For 14 crystals of space group R3, the band gap and effective hole mass were calculated with PBEsol in CP2K 2026.2. The results are given below. The calculations use geometries relaxed earlier with r2SCAN. No calculation is needed for the mean atomic mass, which is fixed by the formula.

```
crystal        band gap (eV)  hole mass (mₑ)  mean atomic mass (u)
Li2SbAsO6                3.2           2.914                 30.66
HfZn2SiO6                3.4           2.763                 43.33
Zn2SiSnO6                2.1           2.635                 37.35
Li2SnTeO6                2.0           2.347                 35.62
MgCdSiGeO6               3.0           1.962                 33.34
Li2TaNbO6                3.6           1.942                 38.37
TaNbAg2O6                1.9           1.848                 58.56
Sc2AlGaO6                4.3           1.591                 28.26
LuScO3                   4.3           1.361                 53.58
Li7TaO6                  4.5           1.199                 23.25
Li7NbO6                  3.8           1.197                 16.96
TaNbH2O6                 2.4           1.010                 37.19
Sr2Al3Ge3PbH3            0.4           0.535                 57.02
ScIn5N6                  0.5           0.279                 58.59
```

No consistent trend links the mean atomic mass to the effective hole mass across these crystals. Across the table, Li2SbAsO6 is at the top end of the effective hole mass range with 2.914 mₑ, and ScIn5N6 is at the bottom end with 0.279 mₑ.

Measured band gaps are usually larger than those calculated with PBEsol.